### Results for crystals of space group Pm-3m that contain boron: formation energy, density and lattice parameter a

We computed the formation energy, density and lattice parameter a of 9 crystals of space group Pm-3m that contain boron at the PBE level in Quantum ESPRESSO 7.5, and the table gathers the values. The mean atomic mass listed alongside is simply derived from each formula.

```
crystal  formation energy (eV/atom)  density (g/cm³)  a (Å)  mean atomic mass (u)
ZnNi3B                      -0.1492             7.56  3.813                    50
AlFe3B                      -0.1376             6.14  3.815                    41
MgNi3B                      -0.2744             6.07  3.866                    42
YB6                         -0.4048             3.72  4.094                    22
CaB6                        -0.4092             2.45  4.145                    15
LaB6                        -0.5588             4.72  4.153                    29
SrB6                        -0.4516             3.43  4.194                    22
Li3InB                       0.3361             2.98  4.338                    29
Mg3InB                       0.1658             3.29  4.647                    40
```

On the whole, the lattice parameter a falls as the density rises. SrB6 and CaB6 run against this pattern. SrB6 has the higher density (3.43 g/cm³ vs. 2.45 g/cm³), and still its lattice parameter a, 4.194 Å, is larger than the 4.145 Å found for CaB6. Mg3InB has the largest lattice parameter a in the table, at 4.647 Å, and ZnNi3B has the smallest lattice parameter a, at 3.813 Å. The densities here are likely slightly too low, since PBE usually gives volumes a little larger than measured.